Calculated maximum zone-centre phonon frequency without LO shift, lattice parameter c and mean nearest-neighbour distance are given below for 12 crystals with the hcp structure. All values were obtained with PET-OMat-S using UPET 0.3.1.

| crystal | max. phonon at Γ, no LO shift (cm⁻¹) | c (Å) | mean nearest-neighbour distance (Å) |
|---|---|---|---|
| Co | 264.2 | 4.011 | 2.47 |
| Mg | 244.9 | 5.163 | 3.17 |
| Rh | 242.0 | 4.390 | 2.70 |
| Ir | 194.4 | 4.445 | 2.73 |
| Ta | 181.3 | 5.144 | 2.90 |
| Zn | 168.8 | 4.731 | 2.71 |
| Ag | 158.2 | 4.781 | 2.93 |
| Y | 141.0 | 5.677 | 3.54 |
| Zr | 138.1 | 5.149 | 3.18 |
| Ge | 111.3 | 4.955 | 3.01 |
| Re | 110.4 | 4.475 | 2.75 |
| Sm | 60.1 | 5.916 | 3.63 |

Of the crystals listed, Sm has the largest mean nearest-neighbour distance (3.63 Å) and Co the smallest (2.47 Å). On the whole, the mean nearest-neighbour distance tends to be larger where the lattice parameter c is larger. Mg and Zr run against this trend. The lattice parameter c of Mg is larger (5.163 Å versus 5.149 Å), while its mean nearest-neighbour distance is smaller (3.17 Å versus 3.18 Å).